## Crystals of two elements and their calculated longitudinal speed of sound and elastic constant C44

The table lists the longitudinal speed of sound and elastic constant C44 of 8 crystals of two elements, calculated with PBE in VASP.

```
crystal    structure  longitudinal speed of sound (km/s)  C44 (GPa)
Bi3Sb5           R3m                                2.83      22.02
NbCu          P4/mmm                                5.20     101.05
K3P         P6_3/mmc                                3.61       5.10
CuCl        wurtzite                                3.90       9.43
AgPb3     Cu3Au type                                2.33      13.76
Ni2Pd         I4/mmm                                5.28     110.27
Si3Ge           P3m1                                7.21      46.91
CdS      zinc blende                                4.09      25.54
```

Crystals with a higher longitudinal speed of sound tend to have a higher elastic constant C44 as well. The tendency does not hold for K3P and AgPb3. Although K3P has a higher longitudinal speed of sound (3.61 km/s, against 2.33 km/s for AgPb3), its elastic constant C44 of 5.10 GPa is lower than the 13.76 GPa of AgPb3. Of all entries, the longitudinal speed of sound is highest for Si3Ge, at 7.21 km/s, and lowest for AgPb3, at 2.33 km/s.